Calculated mean nearest-neighbour distance, formation energy, density of states near the Fermi level and density of crystals that contain hafnium

The table lists the mean nearest-neighbour distance, formation energy, density of states near the Fermi level and density of 20 crystals that contain hafnium, which I calculated with r2SCAN in VASP 6.6.1.

```
crystal            mean nearest-neighbour distance (Å)  formation energy (eV/atom)  DOS within 0.2 eV of the Fermi level (states/eV per atom)  density (g/cm³)
ZrHfSiGe (Pmm2)                                  2.715                      -0.532                                                        0.4              8.3
Hf2SiGe (Pmmm)                                   2.705                      -0.462                                                        0.4             10.5
ZrHf2NbSi4 (Pmm2)                                2.660                      -0.457                                                        0.4              7.8
Hf2SiGe (Pmc2_1)                                 2.619                      -0.764                                                        0.2             10.9
ZrHfSi3 (Cc)                                     2.574                      -0.563                                                        0.4              7.2
HfTiV2Si4 (R3m)                                  2.499                      -0.326                                                        0.7              6.1
Hf2AlC (P6_3/mmc)                                2.443                      -0.818                                                        0.3             10.0
Hf5Al2C3 (R-3m)                                  2.402                      -0.905                                                        0.2             10.4
HfTaAlC (P-3m1)                                  2.378                      -0.719                                                        0.3             10.8
HfNbSiC (R3m)                                    2.350                      -0.615                                                        0.7              8.7
ZrHfC2 (R-3m)                                    2.330                      -1.124                                                        0.1              9.6
HfTaC2 (R-3m)                                    2.258                      -1.001                                                        0.3             13.6
Zr3Hf2N5 (I4/mmm)                                2.257                      -1.987                                                        0.3              9.8
Ba2ScHfO6 (Fm-3m)                                2.251                      -3.425                                                        0.7              6.8
Zr3HfNbN5 (Imm2)                                 2.246                      -1.825                                                        0.4              8.7
HfAlC2 (P4/mmm)                                  2.229                      -0.207                                                        0.6              8.4
HfNb2N3 (P-3m1)                                  2.214                      -1.445                                                        0.4             10.2
HfTiN2 (R-3m)                                    2.188                      -1.968                                                        0.4             10.0
HfTaSiO6 (Imm2)                                  1.991                      -2.722                                                        0.1              9.2
HfV2SiC4 (P3m1)                                  1.938                      -0.144                                                        0.5              6.1
```

The 3 crystals that contain tantalum have a mean density of 11.2 g/cm³, the others one of 8.8 g/cm³. In general, where the density of states near the Fermi level is higher, the density tends to be lower. Compared with HfTaSiO6, Hf2SiGe (Pmmm) has a higher density of states near the Fermi level (0.4 states/eV per atom against 0.1 states/eV per atom) and still a density that is higher (10.5 g/cm³ against 9.2 g/cm³).